Films with (100) faces: mean nearest-neighbour distance, ionisation energy and minimum direct gap

The table below lists mean nearest-neighbour distance, ionisation energy and minimum direct gap for 8 films with (100) faces, all calculated with HSE06 in VASP.

| crystal | crystal structure | film | mean nearest-neighbour distance (Å) | ionisation energy (eV) | minimum direct gap (eV) |
|---|---|---|---|---|---|
| Ga2In3P5(100) | I-4m2 | 8.0 Å | 2.4337 | 5.633 | 2.150 |
| Al2AsP(100) | Pmn2_1 | 3.9 Å | 2.3185 | 6.345 | 2.957 |
| Ta2ZnO6(100) | P4_2/mnm | 4.7 Å | 1.8676 | 8.742 | 5.088 |
| CdAg2SiTe4(100) | I-42m | 9.4 Å | 2.5939 | 5.646 | 1.224 |
| SrZnAsF(100) | P4/nmm | 8.1 Å | 2.4381 | 3.952 | 1.639 |
| TaNO(100) | P2_1/c | 9.8 Å | 1.9764 | 7.622 | 2.735 |
| K2S3(100) | Cmc2_1 | 10.8 Å | 2.4970 | 5.286 | 2.564 |
| InAlN2(100) | Pna2_1 | 8.6 Å | 1.8869 | 5.908 | 2.278 |

Of the crystals listed, Ta2ZnO6(100) has the highest ionisation energy, 8.742 eV, and SrZnAsF(100) the lowest, 3.952 eV. A higher ionisation energy goes, on the whole, with a smaller mean nearest-neighbour distance. Against the trend, CdAg2SiTe4(100) combines a higher ionisation energy than SrZnAsF(100) (5.646 eV versus 3.952 eV) with a larger mean nearest-neighbour distance (2.5939 Å versus 2.4381 Å).